## Maximum gap near the Fermi level, defect formation energy and outward shift of the neighbours of point defects in crystals that contain nitrogen

The table lists the maximum gap near the Fermi level, defect formation energy and outward shift of the neighbours of 11 point defects in crystals that contain nitrogen, calculated with PBE in VASP 6.6.1.

```
crystal     crystal structure                                             defect  max. gap near the Fermi level (eV)  defect formation energy (eV)  mean outward shift of neighbours (Å)
GaAlN2                   R-3m                        N vacancy, cell of 27 atoms                                 1.9                           3.7                                 0.004
AlGaIn2N4                P3m1                In-on-Ga antisite, cell of 32 atoms                                 0.4                           1.1                                 0.135
SiGeSnN4                   Pm  Si-on-Ge antisite (site 2 of 2), cell of 28 atoms                                 1.6                          −2.3                                −0.091
YAl2N3                  P-3m1                 N-on-Al antisite, cell of 24 atoms                                 0.5                           8.9                                −0.024
Al3InN4                    Pm                Al-on-In antisite, cell of 32 atoms                                 2.3                          −3.4                                −0.206
Mg4Si3SnN8                 C2  Sn-on-Mg antisite (site 1 of 3), cell of 32 atoms                                 1.6                           4.2                                 0.215
InAlN2                    R3m                Al-on-In antisite, cell of 28 atoms                                 1.0                          −3.3                                −0.211
Si2GeN4                    Pm  Ge-on-Si antisite (site 1 of 4), cell of 28 atoms                                 3.4                           2.3                                 0.079
ZnSiN2                   P3m1                Zn-on-Si antisite, cell of 36 atoms                                 1.0                           1.5                                 0.248
Al5GaN6                    Cm         Al vacancy (site 4 of 5), cell of 35 atoms                                 2.6                           9.0                                 0.210
Al3GaIn2N6               P3m1          N vacancy (site 6 of 6), cell of 35 atoms                                 0.9                           1.1                                −0.081
```

Where the defect formation energy is higher, the outward shift of the neighbours is mostly larger too. Compare the N-on-Al antisite in YAl2N3 with the Zn-on-Si antisite in ZnSiN2: the defect formation energy is 8.9 eV against 1.5 eV, so higher for the N-on-Al antisite in YAl2N3, while the outward shift of the neighbours of the N-on-Al antisite in YAl2N3 is smaller, −0.024 Å against 0.248 Å. Similarly, the N vacancy in GaAlN2 has a higher defect formation energy than the In-on-Ga antisite in AlGaIn2N4, at 3.7 eV compared with 1.1 eV, while its outward shift of the neighbours is smaller, at 0.004 Å compared with 0.135 Å. Of the entries, 4 contain indium. Their mean outward shift of the neighbours is −0.091 Å, compared with 0.092 Å for the others. The Zn-on-Si antisite in ZnSiN2 has the largest outward shift of the neighbours (0.248 Å), while the Al-on-In antisite in InAlN2 has the smallest outward shift of the neighbours (−0.211 Å). Defect energies are for neutral defects, with atoms exchanged with the pure elements.